This brief covers 11 crystals of four elements. For each, it gives effective electron mass and minimum direct gap. The values come from PBE calculations run in GPAW 26.7.0. These calculations start from structures relaxed with PBEsol.

```
crystal,structure,electron mass (mₑ),minimum direct gap (eV)
ScTaSi2O8,I-4m2,1.7,4.0
Sr2PtSO6,C2/m,0.8,2.2
ZrSi2GeO8,Pm,0.7,1.6
Cd2SiGeN4,P2_1,0.2,1.8
AlGaBi2O6,R3,0.5,3.2
YInH6O6,P-6,0.4,3.1
RbHSO4,P2_1/c,0.5,5.7
Sr2ZrSnO6,P4/m,0.4,3.9
KYHg2Cl8,Cm,0.8,2.3
TiCd2SnO6,R3,0.3,2.4
ScGaIn2O6,R3,0.3,2.7
```

The effective electron mass spans from 0.2 mₑ for Cd2SiGeN4 to 1.7 mₑ for ScTaSi2O8. In this set, the effective electron mass does not follow the minimum direct gap in any clear way.